Here are 12 crystals of space group P3m1 that contain sulfur with their lattice thermal conductivity at 300 K and band gap, calculated with r2SCAN using the unnamed code.

| crystal | lattice thermal conductivity at 300 K (W/(m K)) | band gap (eV) |
|---|---|---|
| Zn3Te2S | 7.3 | 0.86 |
| Zn2Cd2TeS3 | 3.3 | 0.00 |
| MgZn3S4 | 18.2 | 2.86 |
| Zn5CdSe2S4 | 9.1 | 1.92 |
| Zn3CdSe2S2 | 8.8 | 1.83 |
| Mg2Zn2TeS3 | 6.2 | 0.67 |
| ZnCd5S6 | 7.7 | 1.60 |
| Zn8SO7 | 19.8 | 1.19 |
| CuInS2 | 4.9 | 0.00 |
| Mg3Zn3Se2S4 | 11.7 | 2.34 |
| Cd3TeS2 | 4.6 | 0.33 |
| Cd6Te3Se2S | 3.4 | 0.57 |

On the whole, the band gap rises with the lattice thermal conductivity at 300 K in this table. Zn8SO7 doesn't follow this. Its lattice thermal conductivity at 300 K is higher than that of Zn5CdSe2S4 (19.8 W/(m K) against 9.1 W/(m K)), yet its band gap, 1.19 eV, is smaller than the 1.92 eV of Zn5CdSe2S4. The highest lattice thermal conductivity at 300 K belongs to Zn8SO7 (19.8 W/(m K)), while Zn2Cd2TeS3 has the lowest (3.3 W/(m K)). A mean lattice thermal conductivity at 300 K of 5.0 W/(m K) holds for the 5 crystals that contain tellurium, compared with 11.5 W/(m K) for the others.